### Calculated densities of states near the Fermi level of crystals of space group Pm-3 that contain tin

For 6 crystals of space group Pm-3 that contain tin, the densities of states near the Fermi level were calculated with PBEsol, using SIESTA. The results are gathered in the table below. These calculations start from structures that had been relaxed with r2SCAN, not with the method used for the values themselves. Unlike the other columns, the mean atomic mass does not come from the calculations but from the formula of each crystal.

```
crystal  DOS within 0.2 eV of the Fermi level (states/eV per atom)  mean atomic mass (u)
InW6Sn                                                       0.536                 167.1
Ta6InSn                                                      1.381                 164.9
Nb6AlSn                                                      1.440                  87.9
Nb6InSn                                                      1.542                  98.9
Ti6InSn                                                      1.543                  65.1
V6InSn                                                       1.838                  67.4
```

The density of states near the Fermi level of V6InSn, 1.838 states/eV per atom, is the highest in the table, while that of InW6Sn, 0.536 states/eV per atom, is the lowest. The mean atomic mass and the density of states near the Fermi level tend to move in opposite directions: where the mean atomic mass is higher, the density of states near the Fermi level is mostly lower.

The tendency is not without exceptions. Compare Nb6InSn with Nb6AlSn: the mean atomic mass of Nb6InSn, 98.9 u, is higher than the 87.9 u of Nb6AlSn, and yet the density of states near the Fermi level of Nb6InSn, 1.542 states/eV per atom, is higher than that of Nb6AlSn, 1.440 states/eV per atom. A clear trend appears in V6InSn 1.838 states/eV per atom, Nb6InSn 1.542 states/eV per atom, Ta6InSn 1.381 states/eV per atom, where only one element changes down a group: the density of states near the Fermi level decreases from each crystal to the next.